## Calculated minimum direct gaps of crystals that contain indium

For 7 crystals that contain indium, the table gives the minimum direct gaps, as calculated with G0W0@r2SCAN in VASP 6.6.1. The geometries used here come from a relaxation with HSE06+D3. The mean atomic mass follows directly from the formula and was not calculated.

<table>
<tr><th>crystal</th><th>structure</th><th>minimum direct gap (eV)</th><th>mean atomic mass (u)</th></tr>
<tr><td>AlIn2Se3</td><td>P1</td><td>2.15</td><td>82.26</td></tr>
<tr><td>Ga7InTe3Se5</td><td>P3m1</td><td>1.30</td><td>86.28</td></tr>
<tr><td>InSe</td><td>R3m</td><td>1.42</td><td>96.90</td></tr>
<tr><td>InSe</td><td>P6_3/mmc</td><td>1.50</td><td>96.90</td></tr>
<tr><td>InSiTe3</td><td>P-31m</td><td>1.34</td><td>105.14</td></tr>
<tr><td>In2TeSe</td><td>P-6m2</td><td>0.91</td><td>109.05</td></tr>
<tr><td>In2TeSe</td><td>P-3m1</td><td>1.14</td><td>109.05</td></tr>
</table>

The minimum direct gap is largest for AlIn2Se3 (2.15 eV) and smallest for In2TeSe (P-6m2) (0.91 eV). Minimum direct gap and mean atomic mass mostly run opposite: a larger minimum direct gap usually means a lower mean atomic mass. Counterexample: InSe (R3m) and Ga7InTe3Se5. Minimum direct gap: 1.42 eV and 1.30 eV. Mean atomic mass: 96.90 u and 86.28 u. So InSe (R3m) has the larger minimum direct gap and yet the higher mean atomic mass. Average minimum direct gap of the 4 crystals that contain tellurium: 1.17 eV. Of the others: 1.69 eV.